# Table: minimum optical phonon frequency and maximum zone-centre phonon frequency without LO shift for crystals of space group I-4m2

We calculate minimum optical phonon frequency and maximum zone-centre phonon frequency without LO shift for 12 crystals of space group I-4m2 with PET-OMAD-S, using UPET, and list them below. The mean atomic mass is not a calculated result. It follows from the formula.

| crystal | mean atomic mass (u) | min. optical phonon at Γ (cm⁻¹) | max. phonon at Γ, no LO shift (cm⁻¹) |
|---|---|---|---|
| YAlGa2N4 | 39 | -240 | 702.8 |
| YSc2AlN4 | 33 | -199 | 629.0 |
| In2SnTe4 | 123 | -42 | 157.4 |
| Hg5Se4S | 135 | 13 | 227.0 |
| Ga5SbN4 | 53 | 20 | 678.5 |
| Si7Sn3 | 55 | 36 | 465.4 |
| Be2HgTe2Se | 92 | 36 | 501.6 |
| MgZn2Te3 | 90 | 48 | 280.3 |
| Y2AlGa2N5 | 41 | 49 | 671.5 |
| Si9Sn | 37 | 60 | 488.5 |
| SiGe5 | 65 | 75 | 382.2 |
| VWMo2Si8 | 54 | 163 | 414.2 |

Of all entries, YAlGa2N4 has the highest maximum zone-centre phonon frequency without LO shift, 702.8 cm⁻¹, and In2SnTe4 the lowest, 157.4 cm⁻¹. A higher mean atomic mass mostly comes with a lower maximum zone-centre phonon frequency without LO shift.

Not every pair follows the rule. The mean atomic mass of Ga5SbN4 is higher than that of Si9Sn, 53 u against 37 u, yet its maximum zone-centre phonon frequency without LO shift, 678.5 cm⁻¹, is higher than that of Si9Sn, 488.5 cm⁻¹. Crystals that contain nitrogen (4 in the table) average 670.5 cm⁻¹ in maximum zone-centre phonon frequency without LO shift, against 364.6 cm⁻¹ for the others.

Negative entries in the table mark imaginary frequencies. They show that this form of the structure is not stable.